**Crystals that contain hafnium: volume per atom, bulk modulus and minimum optical phonon frequency**

Calculated volume per atom, bulk modulus and minimum optical phonon frequency are given for 16 crystals that contain hafnium. The calculations used PET-OMat-S and were run in UPET 0.3.1.

```
crystal      structure  volume per atom (Å³)  bulk modulus (GPa)  min. optical phonon at Γ (cm⁻¹)
HfNbSi2           Pmmm                  16.8                 142                              -85
HfPd5            F-43m                  16.5                 164                              -55
Hf2Ta3            C2/m                  19.8                 135                               36
HfVO4           Pmn2_1                  13.0                 150                               43
HfZnPd6         P4/mmm                  15.6                 156                               53
ZrHf              R-3m                  22.8                  87                               62
ZrHfAl2Fe2       P-62m                  15.6                 135                               69
Li3Hf2Ir3B         R3m                  13.9                 147                               71
ErZrHf2           Pmm2                  24.2                  82                               76
Hf2Nb3N5         P-6m2                  11.4                 283                               80
Zr2Hf2CN3          R3m                  12.1                 236                               87
Zr3Hf       Cu3Au type                  23.0                  86                               92
HfCo2WSi2       Pmc2_1                  13.4                 214                              103
HfNbCN          I4_1md                  11.7                 257                              128
HfTi3Si8          Amm2                  14.9                 128                              145
HfO2          fluorite                  10.9                 247                              235
```

The highest bulk modulus in the table belongs to Hf2Nb3N5 (283 GPa), the lowest to ErZrHf2 (82 GPa). The volume per atom and the bulk modulus broadly move in opposite directions: a larger volume per atom usually comes with a lower bulk modulus. HfNbSi2 and HfTi3Si8 do not follow this tendency. HfNbSi2 has the larger volume per atom (16.8 Å³ against 14.9 Å³), but its bulk modulus (142 GPa) is higher than that of HfTi3Si8 (128 GPa).

In the table below, imaginary phonon frequencies are listed as negative numbers. Any such mode indicates that the structure as given is not stable.